Density and formation energy for a set of crystals of space group F-43m

Consider 10 crystals of space group F-43m. For each of them, density and formation energy were calculated with PBE, using VASP 6.6.1, and the results are collected in the table.

| crystal | density (g/cm³) | formation energy (eV/atom) |
|---|---|---|
| Mg2SeS | 2.66 | -1.3265 |
| CsRbVF6 | 3.51 | -2.9465 |
| SrBIF4 | 3.89 | -2.7380 |
| GaIn4CuS8 | 4.60 | -0.5228 |
| MgCr4CuSe8 | 5.19 | -0.5944 |
| CaMgRh4O8 | 5.90 | -1.3369 |
| GaInN2 | 6.34 | -0.1065 |
| BaSrZrHfO6 | 6.69 | -3.3279 |
| Li5Ta4O8 | 9.07 | -1.9537 |
| AgAu2Sn | 13.05 | -0.0261 |

Of all entries, AgAu2Sn shows the highest density (13.05 g/cm³), while Mg2SeS shows the lowest (2.66 g/cm³). Comparing formation energy with density row by row, no consistent pattern appears.

Keep in mind that some of these crystals exist only on paper, and calculations like these do not tell us whether all of them can be made.